For 10 crystals that contain sulfur, the table gives the density and mean nearest-neighbour distance calculated with MACE-MPA-0 in MACE.

| crystal | structure | density (g/cm³) | mean nearest-neighbour distance (Å) |
|---|---|---|---|
| Sr2TeS | P4/mmm | 4.2 | 3.21 |
| Tl9Sb2AsS9 | P3m1 | 6.4 | 2.68 |
| Na2MgS2 | P-4m2 | 1.7 | 2.67 |
| Cd2PbS3 | Imm2 | 5.0 | 2.62 |
| BaSrNi2S6 | P-6m2 | 4.3 | 2.47 |
| WSnS4 | Imma | 5.4 | 2.46 |
| Ho2SO2 | P-3m1 | 8.0 | 2.39 |
| CuAgAs2S2 | Pmn2_1 | 4.8 | 2.33 |
| Ga2S3 | Cc | 3.4 | 2.27 |
| SiGeSO3 | P1 | 2.9 | 1.75 |

Density ranges from 1.7 g/cm³ for Na2MgS2 to 8.0 g/cm³ for Ho2SO2. Mean nearest-neighbour distance shows no clear dependence on density here.